Table of phonon-limited resistivity at 300 K, c-axis Drude plasma energy and transverse speed of sound: crystals of three elements

Values: phonon-limited resistivity at 300 K, c-axis Drude plasma energy and transverse speed of sound of 21 crystals of three elements, obtained from PBEsol calculations run in the unnamed code.

\begin{tabular}{lrrrr}
\hline
crystal & structure & resistivity from phonons at 300 K (μΩ cm) & c-axis Drude plasma energy (eV) & transverse speed of sound (km/s) \\
\hline
TiTaW2 & P4mm & 17.0 & 5.93 & 2.208 \\
SrPdGe3 & I4mm & 18.8 & 4.14 & 2.242 \\
TaWC & R3m & 18.4 & 5.34 & 2.459 \\
Ni3CuSn2 & P6/mmm & 7.5 & 6.49 & 2.476 \\
NbVN2 & P3m1 & 76.3 & 3.20 & 2.568 \\
AlCuIr & P3m1 & 17.6 & 4.99 & 2.669 \\
TaW2Mo & P4mm & 4.0 & 7.32 & 2.769 \\
TiCuW & P4/nmm & 13.1 & 3.61 & 2.841 \\
Y3Mg2Al & P-3m1 & 53.7 & 2.91 & 2.851 \\
Ta3MoN2 & P3m1 & 35.8 & 5.22 & 2.857 \\
YPd2Si2 & I4/mmm & 15.0 & 6.76 & 2.865 \\
TiTaGe2 & P4mm & 17.9 & 4.03 & 2.953 \\
TiAlMo2 & P4/mmm & 21.2 & 6.77 & 3.265 \\
BaMgAl3 & I-4m2 & 21.9 & 2.94 & 3.292 \\
Ti3AlRu2 & P4/mmm & 53.8 & 2.78 & 3.369 \\
NiRhRu2 & P3m1 & 12.0 & 6.07 & 3.376 \\
TiMoN & I4\_1md & 96.9 & 2.29 & 3.485 \\
Sc2AsS & R-3m & 18.4 & 5.14 & 3.809 \\
NbMoGe4 & P4/mmm & 22.0 & 2.14 & 3.918 \\
Ta2NbC3 & P-3m1 & 17.4 & 7.47 & 4.289 \\
CoMoSi4 & P4/mmm & 35.9 & 3.22 & 4.722 \\
\hline
\end{tabular}

Broadly, c-axis Drude plasma energy and phonon-limited resistivity at 300 K run opposite, so a higher c-axis Drude plasma energy usually means a lower phonon-limited resistivity at 300 K. The trend fails for TiAlMo2 against TiCuW. With the higher c-axis Drude plasma energy (6.77 eV against 3.61 eV), TiAlMo2 has the higher phonon-limited resistivity at 300 K (21.2 μΩ cm against 13.1 μΩ cm). With c-axis Drude plasma energy 3.20 eV for NbVN2 and 3.22 eV for CoMoSi4, the two are close, yet their phonon-limited resistivities at 300 K differ clearly: 76.3 μΩ cm against 35.9 μΩ cm. The phonon-limited resistivity at 300 K is highest for TiMoN, at 96.9 μΩ cm, and lowest for TaW2Mo, at 4.0 μΩ cm. Averaged over the 3 crystals that contain nitrogen, the phonon-limited resistivity at 300 K is 69.7 μΩ cm, against 21.4 μΩ cm for the remainder.